Computed density of states near the Fermi level, distance to the site's neighbours and change in volume per atom of point defects in crystals that contain lutetium

Here are density of states near the Fermi level, distance to the site's neighbours and change in volume per atom for 8 point defects in crystals that contain lutetium. The calculations used PBE and were carried out in GPAW 26.7.0.

<table>
<tr><th>crystal</th><th>crystal structure</th><th>defect</th><th>DOS within 0.4 eV of the Fermi level (states/eV per atom)</th><th>mean distance to neighbours (Å)</th><th>change in volume (%)</th></tr>
<tr><td>LuInAu2</td><td>Heusler</td><td>25% Al</td><td>0.377</td><td>2.881</td><td>-1.803</td></tr>
<tr><td>LuPtBi</td><td>half-Heusler</td><td>25% Ni</td><td>0.110</td><td>2.822</td><td>-2.585</td></tr>
<tr><td>LuYBiAs</td><td>R3m</td><td>25% S</td><td>0.225</td><td>2.988</td><td>-4.146</td></tr>
<tr><td>LuFe2</td><td>cubic Laves</td><td>25% Cu</td><td>1.022</td><td>2.583</td><td>2.449</td></tr>
<tr><td>LuInCu2</td><td>Heusler</td><td>25% Ag</td><td>0.350</td><td>2.922</td><td>4.626</td></tr>
<tr><td>LuBi</td><td>rock salt</td><td>25% Hf</td><td>0.328</td><td>3.076</td><td>-3.722</td></tr>
<tr><td>LuAu</td><td>CsCl type</td><td>25% Zr</td><td>0.723</td><td>3.039</td><td>-2.415</td></tr>
<tr><td>LuNi2</td><td>cubic Laves</td><td>25% Sc</td><td>0.775</td><td>2.939</td><td>-1.785</td></tr>
</table>

Where the density of states near the Fermi level is higher, the change in volume per atom is usually larger too. Compare LuAu with 25% Zr with LuInCu2 with 25% Ag. The density of states near the Fermi level of LuAu with 25% Zr, 0.723 states/eV per atom, is higher than the 0.350 states/eV per atom of LuInCu2 with 25% Ag. The change in volume per atom of LuAu with 25% Zr, -2.415 %, is smaller than the 4.626 % of LuInCu2 with 25% Ag. This goes against the tendency. The density of states near the Fermi level ranges from 0.110 states/eV per atom for LuPtBi with 25% Ni to 1.022 states/eV per atom for LuFe2 with 25% Cu.